This table holds calculated change in volume per atom, density of states near the Fermi level and distance to the site's neighbours for 6 point defects in crystals that contain sulfur. The method was PBEsol, run in VASP.

```json
[
  {"crystal": "Mg6SeSO4", "crystal structure": "P-3m1", "defect": "Bi-doped, cell of 48 atoms", "change in volume (%)": 3.1, "DOS within 0.4 eV of the Fermi level (states/eV per atom)": 0.087, "mean distance to neighbours (Å)": 2.703},
  {"crystal": "ScS", "crystal structure": "rock salt", "defect": "Te-doped, cell of 32 atoms", "change in volume (%)": 2.8, "DOS within 0.4 eV of the Fermi level (states/eV per atom)": 0.533, "mean distance to neighbours (Å)": 2.790},
  {"crystal": "Al2CuS2O2", "crystal structure": "Imma", "defect": "As-doped, cell of 28 atoms", "change in volume (%)": 1.1, "DOS within 0.4 eV of the Fermi level (states/eV per atom)": 0.260, "mean distance to neighbours (Å)": 2.444},
  {"crystal": "ReSnTe2S2", "crystal structure": "Imm2", "defect": "8.33% As", "change in volume (%)": 0.6, "DOS within 0.4 eV of the Fermi level (states/eV per atom)": 0.367, "mean distance to neighbours (Å)": 2.597},
  {"crystal": "ReMoTe2S2", "crystal structure": "Imm2", "defect": "P-doped, cell of 24 atoms", "change in volume (%)": -0.2, "DOS within 0.4 eV of the Fermi level (states/eV per atom)": 0.459, "mean distance to neighbours (Å)": 2.368},
  {"crystal": "Zr2CS", "crystal structure": "P6_3/mmc", "defect": "6.25% Hf", "change in volume (%)": -0.2, "DOS within 0.4 eV of the Fermi level (states/eV per atom)": 0.224, "mean distance to neighbours (Å)": 2.277}
]
```

The distance to the site's neighbours tends to follow the change in volume per atom. It is mostly larger where the change in volume per atom is larger. Bi-doped Mg6SeSO4 and Te-doped ScS break the tendency. With 3.1 %, the change in volume per atom of Bi-doped Mg6SeSO4 is larger than the 2.8 % of Te-doped ScS. Its distance to the site's neighbours, 2.703 Å, is smaller than the 2.790 Å of Te-doped ScS.